For 9 crystals of three elements we calculated the mean nearest-neighbour distance and band gap with PBEsol+D3(BJ) in GPAW, and the table collects those values.

| crystal | structure | mean nearest-neighbour distance (Å) | band gap (eV) |
|---|---|---|---|
| BaIF | P4/nmm | 2.9377 | 3.644 |
| LaAlO3 | cubic perovskite | 2.0334 | 3.455 |
| Ba2SbI | P3m1 | 3.3674 | 1.341 |
| GaAlAs2 | Pmc2_1 | 2.4348 | 1.089 |
| B2SbAs | P-4m2 | 2.1187 | 0.722 |
| AlBAs2 | R3m | 2.1637 | 0.247 |
| GaIn2As3 | P3m1 | 2.5232 | 0.000 |
| InBP2 | P-4m2 | 2.1459 | 0.000 |
| InAg2Au | P-3m1 | 2.8420 | 0.000 |

Knowing the band gap of a crystal in this table doesn't really tell you much about its mean nearest-neighbour distance.